## Mean nearest-neighbour distance and density for a set of crystals that contain nickel

We calculated the mean nearest-neighbour distance and density of 12 crystals that contain nickel with WC, using GPAW. The results are collected in the table. The mean atomic mass column needs no calculation, since it follows from the formula alone.

```
crystal                mean nearest-neighbour distance (Å)  mean atomic mass (u)  density (g/cm³)
LuNiBi (half-Heusler)                               2.7330                 147.5             11.7
CoNi2Sn6 (I4/mmm)                                   2.6621                  98.7              8.4
NiPt (P4/mmm)                                       2.6038                 126.9             16.4
InNiCu2 (F-43m)                                     2.5842                  75.2              9.4
NiRu (P4/mmm)                                       2.5698                  79.9             11.0
YNi2Ge2 (I4/mmm)                                    2.4849                  70.3              7.4
AlNiCu2 (F-43m)                                     2.4778                  53.2              7.5
FeNi3 (Cu3Au type)                                  2.4758                  58.0              9.0
TaNiSi (half-Heusler)                               2.4350                  89.2             10.0
NbNiSi (half-Heusler)                               2.4343                  59.9              6.7
VNiSi (half-Heusler)                                2.3543                  45.9              5.7
NiSi (Pmmn)                                         2.3333                  43.4              6.3
```

Of the crystals in the table, LuNiBi has the largest mean nearest-neighbour distance (2.7330 Å) and NiSi the smallest (2.3333 Å). If one sorts the crystals by mean nearest-neighbour distance, the mean atomic mass mostly increases along with it: a larger mean nearest-neighbour distance tends to come with a higher mean atomic mass. One exception is YNi2Ge2. Its mean nearest-neighbour distance is larger than that of TaNiSi (2.4849 Å against 2.4350 Å), and still its mean atomic mass, at 70.3 u, is lower than that of TaNiSi, at 89.2 u. The series VNiSi 2.3543 Å, NbNiSi 2.4343 Å, TaNiSi 2.4350 Å replaces one element by the next heavier member of its group each time. The mean nearest-neighbour distance grows with every replacement.